This table collects the maximum atomic spin moment, change in volume per atom and substitution energy of 7 point defects in crystals that contain nitrogen. Each value was calculated in the unnamed code with r2SCAN+rVV10.

\begin{tabular}{lrrrrr}
\hline
crystal & crystal structure & defect & max. spin moment of an atom (μB) & change in volume (\%) & substitution energy (eV) \\
\hline
AlN & zinc blende & Sb-doped, cell of 54 atoms & 0.000 & 2.591 & 8.0 \\
BN & P6\_3/mmc & Zn-doped, cell of 48 atoms & 0.158 & 3.689 & 6.7 \\
Y2CN2O2 & P6\_3/mmc & B-doped, cell of 42 atoms & 0.204 & 0.327 & 1.1 \\
CdSiN2 & Pna2\_1 & C-doped, cell of 32 atoms & 0.366 & 0.951 & 3.6 \\
InN & wurtzite & Ag-doped, cell of 36 atoms & 0.385 & 0.211 & 4.6 \\
Hf3N4 & I-43d & Ir-doped, cell of 28 atoms & 0.408 & 0.864 & 7.5 \\
GaN & wurtzite & Ni-doped, cell of 36 atoms & 1.764 & -0.171 & 3.0 \\
\hline
\end{tabular}

With 3.689 %, the change in volume per atom of Zn-doped BN is the largest in the table. That of Ni-doped GaN, -0.171 %, is the smallest. Crystals with a larger change in volume per atom tend to have a smaller maximum atomic spin moment. Zn-doped BN and Sb-doped AlN run against this tendency. Zn-doped BN has the larger change in volume per atom of the two (3.689 % and 2.591 %), while its maximum atomic spin moment is larger (0.158 μB and 0.000 μB).

The defects are neutral, and their energies refer to atoms exchanged with the pure elements.